**Formation energy and volume per atom of crystals that contain tungsten**

Given below are formation energy and volume per atom of 12 crystals that contain tungsten, as calculated with PBE using the unnamed plane-wave code. Mean atomic masses are taken from the formulas, not from the calculations.

| crystal | formation energy (eV/atom) | volume per atom (Å³) | mean atomic mass (u) |
|---|---|---|---|
| WN (P6_3/mmc) | -0.179 | 10.25 | 98.92 |
| NbW2CN2 (P3m1) | -0.425 | 10.64 | 83.44 |
| Ni3W2Si (P6_3/mmc) | -0.296 | 12.29 | 95.31 |
| YbWSnO6 (P4mm) | -2.170 | 13.84 | 63.51 |
| Zr3Al2W3C4 (P-3m1) | -0.443 | 13.85 | 77.27 |
| W2TeO9 (Cmmm) | -1.657 | 15.13 | 53.27 |
| ZrWMo2Si4 (Pmm2) | -0.225 | 15.71 | 72.41 |
| Pt3W4 (I4mm) | -0.093 | 15.85 | 188.66 |
| TiW2 (C2/m) | -0.068 | 16.11 | 138.52 |
| NbW (CsCl type) | -0.042 | 17.01 | 138.37 |
| WSnS4 (Imma) | -0.428 | 23.80 | 71.80 |
| WMoS6 (P4mm) | -0.104 | 33.29 | 59.02 |

- Of all entries, NbW has the highest formation energy (-0.042 eV/atom) and YbWSnO6 the lowest (-2.170 eV/atom).
- A higher mean atomic mass mostly goes with a higher formation energy here.
- Against this trend, the formation energy of NbW2CN2 (-0.425 eV/atom) is lower than that of WMoS6 (-0.104 eV/atom), even though the mean atomic mass of NbW2CN2 (83.44 u) is higher than that of WMoS6 (59.02 u).

Whether each of these crystals can be made is not shown by such calculations, and some are known only on paper.